The table lists the maximum atomic spin moment and degree of spin polarisation near the Fermi level of 6 crystals of space group P3m1 that contain antimony, as calculated with LDA in SIESTA 5.4.2. The calculations were based on structures previously relaxed with PBEsol. Values of the mean atomic mass derive from the formula rather than from the calculations.

```
crystal      max. spin moment of an atom (μB)  mean atomic mass (u)  degree of spin polarisation (%)
Mn3Au2PtSb3                              4.31                124.35                                6
Mn3PtRu2Sb3                              3.57                103.03                               16
Mn3Cu2PtSb3                              4.08                 94.70                               18
FeNiSbBr                                 2.15                 79.05                               64
Mn3Co2PtSb3                              3.55                 93.67                               89
Mn3Ni2PtSb3                              3.84                 93.62                               95
```

A maximum atomic spin moment of 4.31 μB is calculated for Mn3Au2PtSb3, the largest value in the table. The smallest, 2.15 μB, belongs to FeNiSbBr. Where the maximum atomic spin moment is larger, the mean atomic mass is usually higher too. An exception is Mn3Cu2PtSb3: its maximum atomic spin moment is larger than that of Mn3PtRu2Sb3 (4.08 μB against 3.57 μB), yet its mean atomic mass is lower (94.70 u against 103.03 u).